## Table of distance to the site's neighbours and substitution energy for point defects in crystals that contain gallium

For 10 point defects in crystals that contain gallium, I ran PBEsol calculations in the unnamed plane-wave code and collected the distance to the site's neighbours and substitution energy in the table below.

```json
[
  {"crystal": "ZnGa2O4", "crystal structure": "spinel", "defect": "Cu-doped, cell of 28 atoms", "mean distance to neighbours (Å)": 1.968, "substitution energy (eV)": 2.7},
  {"crystal": "AlGaPN", "crystal structure": "R3m", "defect": "Ge-doped, cell of 28 atoms", "mean distance to neighbours (Å)": 2.453, "substitution energy (eV)": 1.2},
  {"crystal": "Ga2TeS2", "crystal structure": "I4_1md", "defect": "Bi-doped, cell of 40 atoms", "mean distance to neighbours (Å)": 2.710, "substitution energy (eV)": 1.2},
  {"crystal": "GaCuHg2Se4", "crystal structure": "I-4", "defect": "Sn-doped, cell of 40 atoms", "mean distance to neighbours (Å)": 2.649, "substitution energy (eV)": 1.1},
  {"crystal": "GaInAs2", "crystal structure": "R3m", "defect": "Sn-doped, cell of 28 atoms", "mean distance to neighbours (Å)": 2.685, "substitution energy (eV)": 0.9},
  {"crystal": "GaTe", "crystal structure": "rock salt", "defect": "Si-doped, cell of 54 atoms", "mean distance to neighbours (Å)": 2.848, "substitution energy (eV)": 0.8},
  {"crystal": "GaAs", "crystal structure": "wurtzite", "defect": "Sb-doped, cell of 48 atoms", "mean distance to neighbours (Å)": 2.589, "substitution energy (eV)": 0.6},
  {"crystal": "Ga3In5Ir4", "crystal structure": "P-43m", "defect": "Sn-doped, cell of 24 atoms", "mean distance to neighbours (Å)": 2.694, "substitution energy (eV)": 0.0},
  {"crystal": "MgGa3Ni4", "crystal structure": "R-3m", "defect": "Si-doped, cell of 32 atoms", "mean distance to neighbours (Å)": 2.372, "substitution energy (eV)": -0.4},
  {"crystal": "Ga3InCu4O8", "crystal structure": "P2/m", "defect": "Al-doped, cell of 32 atoms", "mean distance to neighbours (Å)": 1.957, "substitution energy (eV)": -2.7}
]
```

Of all entries, Si-doped GaTe has the largest distance to the site's neighbours (2.848 Å), while the distance to the site's neighbours of Al-doped Ga3InCu4O8 is smallest (1.957 Å). I could not find a consistent link between the substitution energy and the distance to the site's neighbours in these data.

Defects are taken as neutral, and atoms removed or added are exchanged with the pure elements.